**Results for crystals of space group P2_1 that contain oxygen: band gaps**

Calculated values of band gaps follow for 9 crystals of space group P2_1 that contain oxygen. Method: r2SCAN. Program: the unnamed code. Crystal structures were relaxed with PBEsol before these calculations. Mean atomic mass is taken from the formula rather than calculated.

| crystal | mean atomic mass (u) | band gap (eV) |
|---|---|---|
| WMoO6 | 46.97 | 1.65 |
| HfVO4 | 48.90 | 0.00 |
| ScNbO4 | 33.64 | 3.13 |
| YNbO4 | 40.97 | 3.04 |
| NbAlO4 | 30.65 | 3.00 |
| LaNbO4 | 49.30 | 3.77 |
| LuNbO4 | 55.31 | 3.08 |
| NbVO4 | 34.64 | 0.47 |
| TiNbO4 | 34.13 | 0.00 |

In this set, the band gap does not follow the mean atomic mass in any clear way. HfVO4 and LaNbO4 have nearly the same mean atomic mass (48.90 u and 49.30 u) but clearly different band gap: 0.00 eV against 3.77 eV.